Crystals that contain sulfur: density, net spin moment per atom and volume per atom

In this exercise we look at 9 crystals that contain sulfur. Their density, net spin moment per atom and volume per atom were calculated with r2SCAN+D3(BJ), using the unnamed plane-wave code, and are listed in the table.

\begin{tabular}{lrrrr}
\hline
crystal & structure & density (g/cm³) & net moment per atom (μB) & volume per atom (Å³) \\
\hline
V3ReS8 & Pmm2 & 4.778 & 0.158 & 17.2 \\
VS2 & P6\_3/mmc & 3.648 & 0.323 & 17.5 \\
V2S5 & C2/c & 3.455 & 0.571 & 18.0 \\
V3GeS8 & Immm & 3.657 & 0.257 & 18.2 \\
TaReW2S8 & P-6m2 & 7.500 & 0.054 & 18.3 \\
TiReS4 & P-6m2 & 5.470 & 0.118 & 18.3 \\
VW3Se2S6 & P3m1 & 7.146 & 0.080 & 18.4 \\
VPtSe3S & P3m1 & 7.088 & 0.206 & 20.1 \\
VSnS4 & C2/m & 4.018 & 0.168 & 20.5 \\
\hline
\end{tabular}

A higher density mostly goes with a smaller net spin moment per atom in this table. The tendency does not hold for VPtSe3S and V3ReS8: VPtSe3S has the higher density, 7.088 g/cm³ against 4.778 g/cm³, but a larger net spin moment per atom, 0.206 μB against 0.158 μB. At the top of the range of net spin moment per atom is V2S5 with 0.571 μB. At the bottom is TaReW2S8 with 0.054 μB. Averaged over the 3 crystals that contain rhenium, the net spin moment per atom is 0.110 μB, compared with 0.268 μB for the rest.